# Calculated gap between filled and empty levels and maximum atomic spin moment of point defects in crystals that contain nitrogen

Calculations with PBEsol in VASP give the gap between filled and empty levels and maximum atomic spin moment of the 7 point defects in crystals that contain nitrogen listed here. The geometries come from an earlier relaxation with r2SCAN.

| crystal | crystal structure | defect | gap between filled and empty levels (eV) | max. spin moment of an atom (μB) |
|---|---|---|---|---|
| AlGaB4N6 | Cm | Pb-doped, cell of 72 atoms | 0.2 | 0.2 |
| Sr6GaN5 | P6_3/mcm | C-doped, cell of 24 atoms | 0.3 | 0.3 |
| Ge3N4 | P31c | Ge vacancy (site 2 of 2), cell of 27 atoms | 0.0 | 0.6 |
| Ta2NbN3 | R32 | Ta vacancy, cell of 23 atoms | 0.0 | 0.1 |
| Al2Ga3InN6 | Cm | Ga vacancy (site 3 of 3), cell of 35 atoms | 0.0 | 0.4 |
| Si5Ge7N16 | P1 | N interstitial, cell of 29 atoms | 0.6 | 0.3 |
| ZrSi4GeN8 | I-4 | N vacancy (next to 2 Si), cell of 27 atoms | 0.1 | 0.2 |

The maximum atomic spin moment ranges from 0.1 μB for the Ta vacancy in Ta2NbN3 to 0.6 μB for the Ge vacancy in Ge3N4. Knowing the gap between filled and empty levels of a crystal in this table says little about its maximum atomic spin moment.